This table covers 6 point defects in crystals that contain sulfur. Their maximum atomic spin moment, maximum gap near the Fermi level and distance to the site's neighbours were calculated in the unnamed plane-wave code at the r2SCAN+D3(BJ) level.

| crystal | crystal structure | defect | max. spin moment of an atom (μB) | max. gap near the Fermi level (eV) | mean distance to neighbours (Å) |
|---|---|---|---|---|---|
| SnS2 | R-3m | Rh-doped, cell of 36 atoms | 0.2 | 1.11 | 2.39 |
| SiS2 | P2_1/c | Ga-doped, cell of 36 atoms | 0.1 | 3.24 | 2.27 |
| HfS3 | P2_1/m | Bi-doped, cell of 32 atoms | 0.3 | 0.32 | 2.93 |
| Zn3CdS4 | P3m1 | Sb-doped, cell of 32 atoms | 0.2 | 1.44 | 2.68 |
| In2S3 | R-3c | Ag-doped, cell of 40 atoms | 0.4 | 0.52 | 2.59 |
| S | P3_221 | Co-doped, cell of 27 atoms | 2.2 | 0.72 | 2.21 |

As the maximum atomic spin moment rises, the maximum gap near the Fermi level mostly drops, though not in every case. Despite a maximum atomic spin moment of 2.2 μB, larger than the 0.3 μB of Bi-doped HfS3, Co-doped S has a maximum gap near the Fermi level of 0.72 eV, which is larger than the 0.32 eV of Bi-doped HfS3. The largest maximum gap near the Fermi level in the table belongs to Ga-doped SiS2 (3.24 eV), the smallest to Bi-doped HfS3 (0.32 eV).